### Calculated band gaps for crystals that contain sulfur

Calculated with PBE+SOC in Elk 10.4.9: band gaps of 8 crystals that contain sulfur. The crystal structures were relaxed beforehand with PBEsol. Unlike the other columns, the mean atomic mass needs no calculation. The formula fixes it.

```
crystal,structure,mean atomic mass (u),band gap (eV)
MgS,rock salt,28.2,2.775
SrS,rock salt,59.8,2.403
Cs2HgS,Heusler,124.6,1.712
CdS,rock salt,72.2,0.238
SnS,rock salt,75.4,0.162
ZnS,rock salt,48.7,0.000
HgS,rock salt,116.3,0.000
MnS,rock salt,43.5,0.000
```

No clear link between mean atomic mass and band gap appears here. No steady trend in band gap appears down the group: ZnS 0.000 eV, CdS 0.238 eV, HgS 0.000 eV.